I used VASP with revTPSS to calculate the volume per atom and density of states near the Fermi level for 11 crystals that contain palladium. The table gives the values I obtained.

```
crystal,structure,volume per atom (Å³),DOS within 0.2 eV of the Fermi level (states/eV per atom)
LiGa2Pd,Heusler,14.0,0.22
Ni3Pd3Si2Ge,P-6,12.6,0.24
SrPd2Sb2,I4/mmm,23.2,0.37
PdPtSi,half-Heusler,15.1,0.46
PdTe2,CdI2 type,24.3,0.47
CaPd2,cubic Laves,18.6,0.57
Ta3Pd2,I4/mmm,16.4,0.68
LaPd5,P6/mmm,18.0,0.83
V3Pd2,I4/mmm,13.7,0.91
PdRu,P4/nmm,14.0,1.03
PdPt,P4/mmm,14.8,1.75
```

For these crystals, knowing the volume per atom does not tell me much about the density of states near the Fermi level. The density of states near the Fermi level ranges from 0.22 states/eV per atom for LiGa2Pd to 1.75 states/eV per atom for PdPt.